Using GPAW with PBEsol, we calculated the electron affinity, band gap and mean nearest-neighbour distance of 11 films with (11-20) faces. Here are the numbers.

| crystal | crystal structure | film | electron affinity (eV) | band gap (eV) | mean nearest-neighbour distance (Å) |
|---|---|---|---|---|---|
| GaSb(11-20) | wurtzite | 6.5 Å | 4.5 | 0.47 | 2.63 |
| GaIn2Sb3(11-20) | P3m1 | 9.0 Å | 4.0 | 0.66 | 2.72 |
| MgGeN2(11-20) | P3m1 | 8.0 Å | 4.2 | 0.78 | 1.87 |
| Sn2PbS3(11-20) | P-3m1 | 8.2 Å | 3.6 | 0.85 | 2.64 |
| Pb2TeS(11-20) | R-3m | 8.7 Å | 3.7 | 1.04 | 2.81 |
| InSb(11-20) | wurtzite | 4.6 Å | 3.7 | 1.32 | 2.77 |
| InTlS2(11-20) | R-3m | 3.8 Å | 4.2 | 1.65 | 2.62 |
| AgBiS2(11-20) | R-3m | 8.3 Å | 3.5 | 1.69 | 2.39 |
| ZnCdSeS(11-20) | R3m | 8.1 Å | 4.1 | 1.76 | 2.36 |
| CaCdAsBr(11-20) | P-6m2 | 4.8 Å | 2.8 | 1.97 | 2.68 |
| Mg3Se2S(11-20) | P3m1 | 8.3 Å | 3.4 | 2.87 | 2.46 |

For this set of crystals, knowing the mean nearest-neighbour distance tells us little about the electron affinity. Of all the crystals listed, Pb2TeS(11-20) has the largest mean nearest-neighbour distance at 2.81 Å, while MgGeN2(11-20) has the smallest at 1.87 Å.